We ran HSE06@PBE calculations in GPAW for 12 films that contain iodine, and the table shows the resulting minimum direct gap and electron affinity. We started from structures that had been relaxed with r2SCAN.

| crystal | crystal structure | film | minimum direct gap (eV) | electron affinity (eV) |
|---|---|---|---|---|
| Rb2ICl(110) | P4/mmm | 11.7 Å | 4.53 | 1.4 |
| InI(001) | Cmcm | 9.3 Å | 2.33 | 3.3 |
| CsAg2I3(001) | – | 12 Å, Ag at the surface | 1.89 | 5.3 |
| BiSI(010) | Pnma | 8.3 Å | 2.98 | 3.7 |
| CsTlICl(110) | P4mm | 3.4 Å | 3.59 | 1.8 |
| Rb2PtI6(111) | Fm-3m | 12.9 Å | 1.44 | 4.7 |
| CsICl2(10-10) | R-3m | 5.4 Å | 3.23 | 3.4 |
| Cs2ZrI6(111) | Fm-3m | 6.7 Å | 3.30 | 3.1 |
| CsI(001) | – | 12 Å, Cs at the surface | 4.78 | 1.3 |
| Cs2PdI6(100) | I4/mmm | 4.4 Å | 1.74 | 4.6 |
| Rb2SiI5Br(100) | I4mm | 15.8 Å | 1.20 | 5.1 |
| CsBaI3(001) | Pnma | 10.1 Å | 4.67 | 1.5 |

- Of all entries, CsI(001) has the smallest electron affinity and CsAg2I3(001) the largest, at 1.3 eV and 5.3 eV respectively.
- Looking at minimum direct gap and electron affinity side by side, most crystals with a larger minimum direct gap show a smaller electron affinity.
- An example that goes the other way: the minimum direct gap of CsAg2I3(001) (1.89 eV) is larger than that of Rb2PtI6(111) (1.44 eV), and still CsAg2I3(001) has a larger electron affinity, 5.3 eV compared with 4.7 eV.